We calculate the mean nearest-neighbour distance, elastic constant C11 and elastic constant C13 of 17 crystals that contain antimony with MACE-MPA-0, using MACE, and collect the results in the table below.

```json
[
  {"crystal": "Ta3Sb2", "structure": "R-3m", "mean nearest-neighbour distance (Å)": 2.8498, "C11 (GPa)": 193.45, "C13 (GPa)": 84},
  {"crystal": "Al2SbP", "structure": "P3m1", "mean nearest-neighbour distance (Å)": 2.4595, "C11 (GPa)": 108.30, "C13 (GPa)": 48},
  {"crystal": "Sn8Sb4BrCl3", "structure": "R-3m", "mean nearest-neighbour distance (Å)": 3.0982, "C11 (GPa)": 48.04, "C13 (GPa)": 25},
  {"crystal": "Ni6PbSb", "structure": "P4/mmm", "mean nearest-neighbour distance (Å)": 2.6285, "C11 (GPa)": 224.17, "C13 (GPa)": 117},
  {"crystal": "In3SbAs2", "structure": "I-4m2", "mean nearest-neighbour distance (Å)": 2.7236, "C11 (GPa)": 78.28, "C13 (GPa)": 40},
  {"crystal": "AgSbS2", "structure": "R3m", "mean nearest-neighbour distance (Å)": 2.5046, "C11 (GPa)": 55.92, "C13 (GPa)": 17},
  {"crystal": "Al4SbAsN2", "structure": "P3m1", "mean nearest-neighbour distance (Å)": 2.1892, "C11 (GPa)": 68.27, "C13 (GPa)": 1},
  {"crystal": "Sc3Sb2S", "structure": "P-3m1", "mean nearest-neighbour distance (Å)": 2.7976, "C11 (GPa)": 109.30, "C13 (GPa)": 53},
  {"crystal": "Pd3Pt3Sb2", "structure": "I-4m2", "mean nearest-neighbour distance (Å)": 2.8153, "C11 (GPa)": 205.28, "C13 (GPa)": 155},
  {"crystal": "In3SbN2", "structure": "I-4m2", "mean nearest-neighbour distance (Å)": 2.3245, "C11 (GPa)": 86.77, "C13 (GPa)": 62},
  {"crystal": "AlGa3Sb2As2", "structure": "R3m", "mean nearest-neighbour distance (Å)": 2.5518, "C11 (GPa)": 91.92, "C13 (GPa)": 28},
  {"crystal": "CeTi2Ga2Sb", "structure": "P4mm", "mean nearest-neighbour distance (Å)": 2.7711, "C11 (GPa)": 88.23, "C13 (GPa)": 48},
  {"crystal": "Ge3Sb4", "structure": "P31c", "mean nearest-neighbour distance (Å)": 2.7148, "C11 (GPa)": 37.27, "C13 (GPa)": 20},
  {"crystal": "Fe4Sb2TeSe", "structure": "P-6m2", "mean nearest-neighbour distance (Å)": 2.5478, "C11 (GPa)": 113.41, "C13 (GPa)": 54},
  {"crystal": "Ba2GaSbO6", "structure": "P4/mmm", "mean nearest-neighbour distance (Å)": 2.1693, "C11 (GPa)": 244.21, "C13 (GPa)": 81},
  {"crystal": "Mg2SbBr", "structure": "R-3m", "mean nearest-neighbour distance (Å)": 2.9122, "C11 (GPa)": 52.77, "C13 (GPa)": 21},
  {"crystal": "Li2TaSbO6", "structure": "P4/m", "mean nearest-neighbour distance (Å)": 2.0684, "C11 (GPa)": 239.22, "C13 (GPa)": 56}
]
```

The elastic constant C13 and the elastic constant C11 tend to move together: where the elastic constant C13 is higher, the elastic constant C11 is usually higher too. A comparison of Ta3Sb2 and Li2TaSbO6 runs against this tendency. Ta3Sb2 has the higher elastic constant C13 of the two (84 GPa against 56 GPa), while its elastic constant C11 (193.45 GPa) is lower than that of Li2TaSbO6 (239.22 GPa).

Averaging over the 3 crystals that contain arsenic, we obtain an elastic constant C13 of 23 GPa. The remaining crystals average 60 GPa. Pd3Pt3Sb2 gives the highest elastic constant C13, 155 GPa. At the other end, Al4SbAsN2 gives 1 GPa.